The table below lists the formation energy, density, shear modulus and mean nearest-neighbour distance of 13 crystals that contain sulfur, all calculated with r2SCAN+D3(BJ) in VASP.

```
crystal           formation energy (eV/atom)  density (g/cm³)  shear modulus (GPa)  mean nearest-neighbour distance (Å)
Sr4Se3S (Pm-3m)                       -2.434            4.345                   32                                 3.09
HfS2 (CdI2 type)                      -1.896            6.054                   28                                 2.53
ZrS2 (CdI2 type)                      -1.868            3.788                   26                                 2.56
HfSeS (P-3m1)                         -1.724            6.783                   26                                 2.59
Zr2Se3S (P-3m1)                       -1.648            5.019                   24                                 2.64
TiS2 (CdI2 type)                      -1.579            3.261                   32                                 2.42
ZrSeS (P-3m1)                         -1.524            4.659                   25                                 2.65
Zr3SiS8 (P-3m1)                       -1.483            3.574                   25                                 2.43
WSeS (Cm)                             -0.797            8.459                   39                                 2.44
GaInS2 (C2/m)                         -0.765            4.322                   18                                 2.37
SiGeS4 (I4_1/a)                       -0.610            2.958                   21                                 2.16
AlGePS (P3m1)                         -0.558            3.100                   24                                 2.32
Au2C2SN2O (Pm)                         0.087            5.882                    5                                 1.45
```

Among these crystals, WSeS has the highest shear modulus, at 39 GPa, while Au2C2SN2O has the lowest shear modulus, at 5 GPa. As a rule, though not without exceptions, a crystal with a higher formation energy in this table has a lower shear modulus. Not every crystal fits, though. WSeS has a formation energy of -0.797 eV/atom against -1.868 eV/atom for ZrS2, but its shear modulus, at 39 GPa, is higher than the 26 GPa of ZrS2. Replacing one element by heavier members of its group gives TiS2 32 GPa, ZrS2 26 GPa, HfS2 28 GPa, with the shear modulus moving up and down rather than one way.